The table below lists the change in volume per atom and distance to the site's neighbours of 10 point defects in crystals that contain carbon, all calculated with LDA in VASP.

```
crystal,crystal structure,defect,change in volume (%),mean distance to neighbours (Å)
SiC,R3m,12.5% In,5.7,2.1553
TiTa2NbC4,Cmmm,6.25% Ge,3.6,2.3967
Ti3CN2,P2_1/m,25% B,2.9,2.1525
Si5SnC6,P3m1,"P-doped, cell of 48 atoms",2.4,2.1767
LiAlC2O6,R-3,"N-doped, cell of 40 atoms",0.7,1.3003
TiNbCN,P3m1,"V-doped, cell of 36 atoms",-0.6,2.1051
Ge7C,Cm,14.3% Al,-0.7,2.5078
HfTaC2,R-3m,25% N,-1.3,2.2430
TaMoC2,P-6m2,"Mn-doped, cell of 36 atoms",-1.7,2.1724
Si2Ge2SnC,P3m1,"Ga-doped, cell of 24 atoms",-2.2,2.1599
```

Sorting the crystals by change in volume per atom reveals no consistent pattern in their distance to the site's neighbours.